This table covers 8 films that contain iron and gives work function and net spin moment per atom for each. The values come from PBEsol calculations run in Quantum ESPRESSO 7.5.

```
crystal          crystal structure                     film  work function (eV)  net moment per atom (μB)
Fe2Co(010)                    Fmmm                    9.9 Å               5.016                     2.319
Fe3Si(110)                   Fm-3m                    7.8 Å               4.928                     1.460
MnFeCo2(010)                  Imm2                    8.0 Å               4.826                     2.321
Fe3TeSe2(10-10)                  –  10 Å, Te at the surface               4.620                     0.983
CrAl2FeGe2(001)              P-4m2                    5.7 Å               4.472                     0.604
MnFe2Co2(001)                 C2/m                    8.9 Å               4.411                     2.191
GaFe2N(100)                   P2_1                    8.1 Å               4.340                     0.566
SrFePdGe2(100)               I-4m2                    6.4 Å               3.778                     0.358
```

Fe2Co(010) has the largest work function in the table, 5.016 eV. SrFePdGe2(100) has the smallest work function, 3.778 eV. Where the net spin moment per atom is larger, the work function is mostly larger too. One exception is MnFe2Co2(001). Its net spin moment per atom is larger than that of Fe3TeSe2(10-10), 2.191 μB against 0.983 μB. Yet its work function is smaller, 4.411 eV against 4.620 eV.